All values in the table are calculated results: the estimated Vickers hardness and mean nearest-neighbour distance of 12 crystals of space group P3m1 that contain arsenic, obtained with PET-OMAD-S in UPET.

| crystal | estimated Vickers hardness (GPa) | mean nearest-neighbour distance (Å) |
|---|---|---|
| Al2Ga4As3P3 | 5.9 | 2.3900 |
| Ga6As5P | 5.7 | 2.4246 |
| GaIn2As3 | 4.1 | 2.5449 |
| In3As2P | 4.0 | 2.5898 |
| Ga6Sb2AsP3 | 5.2 | 2.4168 |
| Al3AsP2 | 6.0 | 2.3815 |
| AlIn3As4 | 3.9 | 2.5669 |
| Ga3SbAsP | 5.2 | 2.4327 |
| In2AsP | 4.1 | 2.5721 |
| Ga4SbAs3 | 5.0 | 2.4775 |
| In3SbAsP | 3.4 | 2.6251 |
| Ga3In3As2N4 | 6.3 | 2.1690 |

Of all the crystals in the table, Ga3In3As2N4 has the highest estimated Vickers hardness (6.3 GPa) and In3SbAsP the lowest (3.4 GPa). When we compare the estimated Vickers hardness with the mean nearest-neighbour distance, we see that a higher estimated Vickers hardness usually comes with a smaller mean nearest-neighbour distance. Ga6As5P and Ga6Sb2AsP3 depart from this pattern. The estimated Vickers hardness is higher for Ga6As5P (5.7 GPa) than for Ga6Sb2AsP3 (5.2 GPa), yet the mean nearest-neighbour distance of Ga6As5P, at 2.4246 Å, is larger than the 2.4168 Å found for Ga6Sb2AsP3. The 6 crystals that contain indium have a mean estimated Vickers hardness of 4.3 GPa, compared with 5.5 GPa for the others.